With MACE, the maximum zone-centre phonon frequency without LO shift, minimum optical phonon frequency and elastic constant C44 were computed at the MACE-MPA-0+D3(BJ) level for 10 crystals of space group R-3, which are collected in the following table.

| crystal | max. phonon at Γ, no LO shift (cm⁻¹) | min. optical phonon at Γ (cm⁻¹) | C44 (GPa) |
|---|---|---|---|
| AlInO3 | 671.5 | 140 | 85 |
| Li2ReCl6 | 323.2 | 92 | 2 |
| Ba6Na2BiAsO12 | 572.5 | 79 | 37 |
| ScAl3O6 | 701.4 | 217 | 75 |
| Li2NbSbO6 | 822.1 | 124 | 106 |
| LaTaPb2O6 | 730.9 | 19 | 41 |
| InGeTe3 | 285.0 | 34 | 13 |
| CaPbO3 | 544.0 | 94 | 48 |
| Li2TaAsO6 | 845.8 | -79 | 134 |
| Y2AlGaO6 | 741.5 | 41 | 82 |

Among the listed crystals, the elastic constant C44 of Li2TaAsO6 is highest and that of Li2ReCl6 is lowest, with 134 GPa and 2 GPa respectively. A tendency is seen for the maximum zone-centre phonon frequency without LO shift to be higher where the elastic constant C44 is higher. Against this tendency, the maximum zone-centre phonon frequency without LO shift of AlInO3 (671.5 cm⁻¹) is lower than that of LaTaPb2O6 (730.9 cm⁻¹), even though the elastic constant C44 of AlInO3 (85 GPa) is higher than that of LaTaPb2O6 (41 GPa).

A negative value in the frequency column is to be read as an imaginary frequency. It follows that the structure is not stable in this form.